**Point defects in crystals that contain zirconium: calculated change in volume per atom, distance to the site's neighbours and gap between filled and empty levels**

For 11 point defects in crystals that contain zirconium, the change in volume per atom, distance to the site's neighbours and gap between filled and empty levels given below were calculated with r2SCAN using the unnamed plane-wave code.

| crystal | crystal structure | defect | change in volume (%) | mean distance to neighbours (Å) | gap between filled and empty levels (eV) |
|---|---|---|---|---|---|
| Zr2InPd2Sb | I-42d | Cu-doped, cell of 24 atoms | −0.8 | 2.718 | 0.00 |
| Zr3Ni3Sb4 | I-43d | Cu-doped, cell of 40 atoms | 0.4 | 2.704 | 0.00 |
| ZrHf3O8 | P2/m | Cl-doped, cell of 24 atoms | 4.8 | 2.514 | 0.00 |
| ZrZnN2 | P3m1 | P-doped, cell of 36 atoms | 2.7 | 2.472 | 2.13 |
| MgZr2PbS6 | Pmm2 | Ta-doped, cell of 30 atoms | −0.5 | 2.419 | 0.00 |
| ZrO2 | I4_1/amd | 12.5% F | 2.0 | 2.236 | 0.00 |
| ZrHfTi2O8 | Cmm2 | Bi-doped, cell of 48 atoms | 1.4 | 2.190 | 0.21 |
| Ba2ZrTiO6 | Fm-3m | N-doped, cell of 40 atoms | 0.6 | 2.079 | 0.00 |
| Zr3Hf3N4O6 | Cm | 11.1% V | −1.1 | 2.063 | 1.03 |
| BaZrO3 | I4/mcm | V-doped, cell of 40 atoms | −1.9 | 1.993 | 0.98 |
| Zr3TiO8 | P-43m | Hf-doped, cell of 48 atoms | 0.7 | 1.992 | 3.95 |

The distance to the site's neighbours and the change in volume per atom vary here without a clear connection. The largest change in volume per atom belongs to Cl-doped ZrHf3O8, at 4.8 %. The smallest belongs to V-doped BaZrO3, at −1.9 %.